Calculated mean nearest-neighbour distance, electron affinity, ionisation energy and minimum direct gap for a set of films that contain zinc

Below are 12 films that contain zinc with their mean nearest-neighbour distance, electron affinity, ionisation energy and minimum direct gap. The values were calculated with PBE, using the unnamed plane-wave code.

\begin{tabular}{lrrrrrr}
\hline
crystal & crystal structure & film & mean nearest-neighbour distance (Å) & electron affinity (eV) & ionisation energy (eV) & minimum direct gap (eV) \\
\hline
K4ZnP2(11-20) & R-3m & 5.7 Å & 2.772 & 1.557 & 2.10 & 0.539 \\
HgZnTe2(11-20) & R3m & 11.3 Å & 2.698 & 4.245 & 5.06 & 0.815 \\
Zn2Cd2Hg2Te3Se3(010) & – & 9 Å, Se at the surface & 2.625 & 4.545 & 5.36 & 0.816 \\
CaZn2Sb2(10-11) & P-3m1 & 6.9 Å & 2.750 & 3.695 & 4.26 & 0.825 \\
Zn2CdO3(100) & Cmc2\_1 & 10.2 Å & 1.982 & 5.357 & 6.30 & 0.947 \\
ZnO(10-10) & wurtzite & 8.5 Å & 1.922 & 4.746 & 5.79 & 1.044 \\
Zn3GeO4(11-20) & R3m & 5.1 Å & 1.899 & 4.363 & 5.75 & 1.415 \\
Zn4Te2SeS(010) & Cm & 10.4 Å & 2.436 & 3.719 & 5.47 & 1.747 \\
Zn2Cd3S5(010) & Cm & 6.0 Å & 2.389 & 4.004 & 5.93 & 1.928 \\
MgZn2O3(010) & Imm2 & 4.9 Å & 1.899 & 3.972 & 5.83 & 2.220 \\
Zn3CdS4(11-20) & P3m1 & 5.9 Å & 2.323 & 3.804 & 6.15 & 2.346 \\
ZnBe3Te2S2(11-20) & R3m & 7.7 Å & 2.214 & 3.327 & 5.52 & 2.516 \\
\hline
\end{tabular}

Crystals with a higher ionisation energy mostly have a smaller mean nearest-neighbour distance, though not without exceptions. Compare Zn3CdS4(11-20) with Zn3GeO4(11-20): ionisation energy 6.15 eV against 5.75 eV, mean nearest-neighbour distance 2.323 Å against 1.899 Å. The ionisation energy of Zn3CdS4(11-20) is higher, and still its mean nearest-neighbour distance is larger. The ionisation energy of Zn2Cd3S5(010) is 5.93 eV, that of MgZn2O3(010) 5.83 eV, almost equal. Their mean nearest-neighbour distances differ clearly, 2.389 Å against 1.899 Å.